## A table of Young's modulus, volume per atom, effective hole mass and bulk modulus for crystals that contain sodium

We start with 7 crystals that contain sodium. Their Young's modulus, volume per atom, effective hole mass and bulk modulus were calculated with vdW-DF-cx in SIESTA, and the table shows the results.

| crystal | structure | Young's modulus (GPa) | volume per atom (Å³) | hole mass (mₑ) | bulk modulus (GPa) |
|---|---|---|---|---|---|
| NaBr | rock salt | 30.38 | 27.0 | 1.04 | 20.55 |
| Na4Br3F | Pm-3m | 35.64 | 24.5 | 1.88 | 23.37 |
| Na2BrF | P4/mmm | 42.74 | 21.5 | 1.77 | 27.42 |
| Na4BrF3 | Pm-3m | 48.38 | 17.8 | 1.84 | 29.26 |
| NaLi2As | Heusler | 54.83 | 17.0 | 0.28 | 31.19 |
| NaLi2P | Heusler | 68.25 | 15.7 | 0.37 | 37.59 |
| Na3LiH4 | Pm-3m | 50.22 | 13.2 | 1.05 | 22.96 |

As a rule, though not without exceptions, the crystals whose volume per atom is larger have a lower Young's modulus. Look at NaLi2As and Na3LiH4 to see that the rule is not strict: NaLi2As has a larger volume per atom (17.0 Å³ against 13.2 Å³), but a higher Young's modulus (54.83 GPa against 50.22 GPa). The mean volume per atom is 22.7 Å³ for the 4 crystals that contain bromine and 15.3 Å³ for all other crystals in the table. Of all the crystals in the table, NaBr has the largest volume per atom, at 27.0 Å³, and Na3LiH4 the smallest volume per atom, at 13.2 Å³.